# Calculated values of maximum shift of a host atom and maximum gap near the Fermi level across point defects in crystals that contain copper

For 13 point defects in crystals that contain copper, the maximum shift of a host atom and maximum gap near the Fermi level were calculated with PBE using VASP, and the results are collected in the table below.

\begin{tabular}{lrrrr}
\hline
crystal & crystal structure & defect & max. shift of a host atom (Å) & max. gap near the Fermi level (eV) \\
\hline
CuRhO2 & R-3m & Rh interstitial, cell of 29 atoms & 2.5 & 0.26 \\
In2CuAgS4 & I-4 & In vacancy (site 1 of 2), cell of 31 atoms & 0.2 & 0.37 \\
KCuH3 & I4/mcm & C interstitial, cell of 31 atoms & 1.6 & 0.37 \\
GaInCu2S4 & I-4 & S interstitial, cell of 33 atoms & 0.9 & 0.41 \\
RbLiCu2Te2 & P-3m1 & Cu vacancy, cell of 23 atoms & 0.3 & 0.79 \\
Cu2O & Pn-3m & O vacancy, cell of 23 atoms & 0.3 & 0.91 \\
AlIn2Cu3O6 & C2/m & O vacancy (next to 2 Al, 1 Cu and 1 In), cell of 35 atoms & 0.7 & 1.10 \\
GaCuO2 & P6\_3/mmc & Cu vacancy, −1\% biaxial strain in the (0001) plane, cell of 31 atoms & 0.1 & 1.20 \\
AlInCu2O4 & Pnnm & Cu vacancy, cell of 31 atoms & 0.1 & 1.29 \\
Al5CuS8 & F-43m & Al vacancy (6-fold site), cell of 27 atoms & 0.1 & 1.62 \\
CsCu2I3 & Cmcm & I vacancy (4-fold site), cell of 23 atoms & 0.5 & 1.65 \\
Li5CuSO2 & P4/mmm & S-on-Cu antisite, cell of 36 atoms & 0.1 & 2.46 \\
CuScO2 & R-3m & Cu vacancy, cell of 27 atoms & 0.1 & 2.53 \\
\hline
\end{tabular}

Sorting the table by maximum shift of a host atom shows the maximum gap near the Fermi level generally decreasing, with some exceptions. The tendency does not hold for the O vacancy in AlIn2Cu3O6 and the In vacancy in In2CuAgS4. The maximum shift of a host atom is 0.7 Å for the O vacancy in AlIn2Cu3O6 and 0.2 Å for the In vacancy in In2CuAgS4, while the maximum gap near the Fermi level is 1.10 eV and 0.37 eV respectively, so the maximum gap near the Fermi level of the O vacancy in AlIn2Cu3O6 is larger.